**Computed band gap and effective electron mass for crystals of four elements**

This table holds band gap and effective electron mass for 8 crystals of four elements. The calculations used LDA as implemented in SIESTA. Geometries were taken from an earlier relaxation with PBEsol. The column with mean atomic mass needs no calculation. The formula fixes it.

```json
[
  {"crystal": "Ga4SbAsP2 (Pmm2)", "band gap (eV)": 0.4, "mean atomic mass (u)": 67, "electron mass (mₑ)": 0.052},
  {"crystal": "Ge3TeSeS (Cm)", "band gap (eV)": 0.4, "mean atomic mass (u)": 76, "electron mass (mₑ)": 0.215},
  {"crystal": "HfGe2SnO8 (P2/m)", "band gap (eV)": 1.1, "mean atomic mass (u)": 48, "electron mass (mₑ)": 0.250},
  {"crystal": "MgZnGe2O6 (C2/c)", "band gap (eV)": 2.4, "mean atomic mass (u)": 33, "electron mass (mₑ)": 0.310},
  {"crystal": "ScAl5In2N8 (P2/m)", "band gap (eV)": 2.1, "mean atomic mass (u)": 33, "electron mass (mₑ)": 0.472},
  {"crystal": "Mg2ScTaO6 (Pmm2)", "band gap (eV)": 2.5, "mean atomic mass (u)": 37, "electron mass (mₑ)": 0.483},
  {"crystal": "BaSc2ZrO6 (Pmc2_1)", "band gap (eV)": 3.2, "mean atomic mass (u)": 41, "electron mass (mₑ)": 1.387},
  {"crystal": "Sr2HfTiO6 (Amm2)", "band gap (eV)": 2.6, "mean atomic mass (u)": 50, "electron mass (mₑ)": 2.013}
]
```

Crystals with a larger effective electron mass mostly have a larger band gap as well. ScAl5In2N8 and MgZnGe2O6 break the trend. With 0.472 mₑ, the effective electron mass of ScAl5In2N8 is larger than the 0.310 mₑ of MgZnGe2O6. The band gap of ScAl5In2N8 is smaller, though: 2.1 eV against 2.4 eV.